## A table of elastic constant C12 and volume per atom for crystals with the fcc structure

Using SIESTA 5.4.2 with WC, we obtained the elastic constant C12 and volume per atom of 7 crystals with the fcc structure, listed below.

| crystal | C12 (GPa) | volume per atom (Å³) |
|---|---|---|
| Pb | 42 | 30.827 |
| In | 44 | 26.023 |
| Cd | 49 | 20.724 |
| Ti | 112 | 16.740 |
| Pt | 252 | 15.125 |
| Rh | 207 | 13.649 |
| Fe | 100 | 9.999 |

The volume per atom is largest for Pb (30.827 Å³) and smallest for Fe (9.999 Å³). Crystals with a higher elastic constant C12 tend to have a smaller volume per atom. Pt and Fe go against this trend: Pt has the higher elastic constant C12 of the two (252 GPa against 100 GPa), yet its volume per atom is larger (15.125 Å³ against 9.999 Å³).